For 8 crystals that contain germanium, the elastic constant C13 and volume per atom were calculated with PET-MAD-S 1.6. The calculations were performed with UPET, and the results are collected in the table.

| crystal | C13 (GPa) | volume per atom (Å³) |
|---|---|---|
| GeSnS2 (P4/mmm) | 15 | 22.450 |
| BaGe2P2 (I4/mmm) | 25 | 23.930 |
| SiGeSn2 (R3m) | 33 | 28.179 |
| CaMoGeO6 (P312) | 61 | 12.290 |
| NbWSi2Ge2 (P4mm) | 78 | 14.721 |
| W2Si3Ge (P4mm) | 85 | 13.757 |
| Ta3V3GaGe (R3) | 120 | 15.292 |
| ZrGeO4 (I4_1/a) | 132 | 10.465 |

The largest volume per atom in the table is found for SiGeSn2, at 28.179 Å³, and the smallest for ZrGeO4, at 10.465 Å³. In general, a larger volume per atom is accompanied by a lower elastic constant C13. Counter to this tendency, the elastic constant C13 of Ta3V3GaGe (120 GPa) is higher than that of CaMoGeO6 (61 GPa), even though the volume per atom of Ta3V3GaGe is larger (15.292 Å³ vs 12.290 Å³).